For 10 films that contain aluminium, the table gives the band gap, surface energy, electron affinity and ionisation energy as calculated with PBEsol in VASP.

```
crystal             crystal structure    film  band gap (eV)  surface energy (J/m²)  electron affinity (eV)  ionisation energy (eV)
YAlN2(11-20)                     P3m1   3.4 Å          1.709                    1.0                   2.074                    3.78
Li5AlO4(010)                     Pmmn  12.8 Å          3.350                    1.0                   1.592                    4.94
InAlN2(11-20)                     R3m   4.9 Å          0.520                    1.7                   4.451                    4.97
Ga3AlAs4(11-20)                   R3m  10.0 Å          0.657                    0.7                   4.376                    5.03
Al2SbAs(11-20)                    R3m   8.4 Å          0.799                    0.6                   4.290                    5.09
InAlSb2(11-20)                   P3m1   4.5 Å          1.423                    0.4                   3.783                    5.21
Al2GaAs2P(100)                   Imm2   5.9 Å          0.218                    0.9                   5.113                    5.33
Al3In2As3P2(11-20)                R3m   8.1 Å          1.175                    0.7                   4.173                    5.35
Al6As5P(010)                       Cm   6.0 Å          0.290                    0.9                   5.161                    5.45
Al5InP6(010)                       Cm  11.7 Å          1.147                    1.0                   4.518                    5.66
```

The ionisation energy ranges from 3.78 eV for YAlN2(11-20) to 5.66 eV for Al5InP6(010). Crystals with a larger electron affinity tend to have a higher ionisation energy as well, although the trend is not strict. The tendency does not hold for InAlN2(11-20) and InAlSb2(11-20). With an electron affinity of 4.451 eV, InAlN2(11-20) exceeds InAlSb2(11-20) (3.783 eV) in this respect, but its ionisation energy of 4.97 eV is lower than that of InAlSb2(11-20), which is 5.21 eV. Averaged over the 4 crystals that contain phosphorus, the ionisation energy is 5.45 eV, compared with 4.84 eV for the rest.